The table below lists the effective hole mass and volume per atom of 15 crystals that contain aluminium, calculated with PBEsol+D3(BJ) in GPAW. The mean atomic mass in the table is not a calculated result but follows directly from the chemical formula.

```
crystal,structure,hole mass (mₑ),volume per atom (Å³),mean atomic mass (u)
AlTlAsP,R3m,0.08,24.1,84.31
AlSb,wurtzite,0.23,28.2,74.37
Al2GaIn3As3P3,Cm,0.15,23.4,65.49
AlGa2As3,Imm2,0.14,22.4,65.20
Al2SbAs,R3m,0.21,25.2,62.66
Al4GaInAs6,C222,0.20,23.1,61.83
AlGa5P6,C222,0.23,20.1,46.79
Al4SbAsP2,Amm2,0.26,22.5,45.82
Al2SeS,P-6m2,0.43,21.9,41.25
Al2SeS,P6_3mc,0.43,22.0,41.25
Al2GaB3As3N3,P-62m,0.20,14.8,35.24
KAlSi,half-Heusler,0.15,23.5,31.39
Al2S3,R3,1.27,20.1,30.03
AlP,zinc blende,0.35,20.1,28.98
Al2GaN3,Cmc2_1,0.59,10.8,27.62
```

The largest volume per atom in the table belongs to AlSb (28.2 Å³), the smallest to Al2GaN3 (10.8 Å³). The mean atomic mass and the volume per atom tend to rise together: where the mean atomic mass is higher, the volume per atom is mostly larger too. AlGa5P6 and KAlSi run against this tendency. AlGa5P6 has the higher mean atomic mass of the two (46.79 u and 31.39 u), while its volume per atom is smaller (20.1 Å³ and 23.5 Å³).